**Films that contain tin: calculated mean nearest-neighbour distance, work function and surface energy**

The mean nearest-neighbour distance, work function and surface energy of 12 films that contain tin were calculated with PBE, using VASP, and are collected in the table.

| crystal | crystal structure | film | mean nearest-neighbour distance (Å) | work function (eV) | surface energy (J/m²) |
|---|---|---|---|---|---|
| Y2GaSn2As(010) | Amm2 | 8.8 Å | 3.000 | 3.73 | 0.64 |
| In3Sn2(110) | C2/m | 9.2 Å | 3.088 | 3.92 | 0.31 |
| LaCu2Sn2(100) | P4/nmm | 6.8 Å | 2.762 | 3.95 | 0.93 |
| Ga3Sn(010) | Cm | 10.5 Å | 2.591 | 4.00 | 0.28 |
| LiPd2Sn(110) | Heusler | 4.5 Å | 2.692 | 4.09 | 0.83 |
| WSn2(0001) | P6_222 | 10.0 Å | 2.785 | 4.20 | 0.86 |
| CuSn(10-10) | NiAs type | 14.2 Å | 2.606 | 4.24 | 0.74 |
| InAu2SnSb2(11-20) | R3m | 7.3 Å | 2.847 | 4.27 | 0.34 |
| CuAuSn(001) | I4/mmm | 6.4 Å | 2.757 | 4.32 | 0.56 |
| ZnFeNiSn(110) | P4mm | 4.3 Å | 2.484 | 4.37 | 0.69 |
| Ni3Sn4(110) | C2/m | 7.7 Å | 2.558 | 4.43 | 1.01 |
| NiCu2Sn(100) | Ama2 | 6.5 Å | 2.605 | 4.54 | 1.00 |

Crystals with a larger mean nearest-neighbour distance tend to have a smaller work function. The tendency does not hold for InAu2SnSb2(11-20) relative to Ga3Sn(010): with 2.847 Å against 2.591 Å, InAu2SnSb2(11-20) has the larger mean nearest-neighbour distance, but its work function of 4.27 eV is larger than that of Ga3Sn(010), 4.00 eV.